All mean nearest-neighbour distance and surface energy values for the 11 films with (010) faces below were calculated in VASP at the PBEsol level.

```
crystal            crystal structure    film  mean nearest-neighbour distance (Å)  surface energy (J/m²)
ZrTiC2(010)                     Pmmn   9.6 Å                               2.0018                    2.5
Mg5ZnO6(010)                    Cmmm  12.7 Å                               2.0978                    1.0
HfTi2CN2(010)                   Immm   4.4 Å                               2.1011                    1.7
Zr3Hf3SiC2N3(010)                 Cm  15.0 Å                               2.2066                    3.2
Ag3SnP7(010)                  P2_1/m   5.5 Å                               2.2799                    0.8
Al5SbAs3P(010)                    Cm   8.1 Å                               2.4251                    0.8
Al3Ni(010)                    P2_1/m   8.6 Å                               2.4418                    1.3
LiInSe2(010)                  Pna2_1  12.6 Å                               2.5218                    0.4
CrSb2(010)                      Pnnm  16.9 Å                               2.6723                    1.1
NaCd(010)                       Pmmn  13.1 Å                               3.0762                    0.3
InPb(010)                       C2/m   6.9 Å                               3.2378                    0.4
```

There is a general tendency for the surface energy to be lower in crystals whose mean nearest-neighbour distance is larger. CrSb2(010) and Ag3SnP7(010) go against this: CrSb2(010) has the larger mean nearest-neighbour distance of the two (2.6723 Å against 2.2799 Å), yet its surface energy is higher (1.1 J/m² against 0.8 J/m²). Among the 3 crystals that contain carbon, the surface energy averages 2.5 J/m², whereas the others give a mean of 0.8 J/m². The surface energy ranges from 0.3 J/m² for NaCd(010) up to 3.2 J/m² for Zr3Hf3SiC2N3(010).